# Band gaps in crystals that contain scandium

Calculations with PBE, performed in SIESTA, provide the band gaps of 7 crystals that contain scandium, which are shown in the table. The crystal structures were relaxed beforehand with a different method, PBEsol. The mean atomic mass is not a result of the calculations. It follows directly from the chemical formula. Calculations of this kind do not show whether all of these crystals can be made, and some of them exist only on paper.

\begin{tabular}{lrrr}
\hline
crystal & structure & mean atomic mass (u) & band gap (eV) \\
\hline
ScHf2AgO6 & I-42m & 60.58 & 2.064 \\
ScBiO3 & Cc & 60.39 & 2.630 \\
ScNbSiGe & Pmc2\_1 & 59.64 & 0.000 \\
SrSc2ZrO6 & P4/mmm & 36.48 & 1.369 \\
CaSc2ZrO6 & P4/mmm & 31.72 & 1.403 \\
ScTiN2 & P4/mmm & 30.21 & 0.000 \\
MgSc2ZrO6 & P4/mmm & 30.14 & 0.000 \\
\hline
\end{tabular}

The series MgSc2ZrO6 0.000 eV, CaSc2ZrO6 1.403 eV, SrSc2ZrO6 1.369 eV differs only in one element, taken from successive rows of the same group, and its band gap changes direction along the way. In general, the band gap is larger where the mean atomic mass is higher, with some exceptions. The comparison of ScNbSiGe with CaSc2ZrO6 runs against this pattern. Although ScNbSiGe has a higher mean atomic mass (59.64 u versus 31.72 u), its band gap of 0.000 eV is smaller than that of CaSc2ZrO6 (1.403 eV). Although ScBiO3 and ScNbSiGe are almost equal in mean atomic mass, at 60.39 u and 59.64 u, their band gap differs markedly: 2.630 eV against 0.000 eV.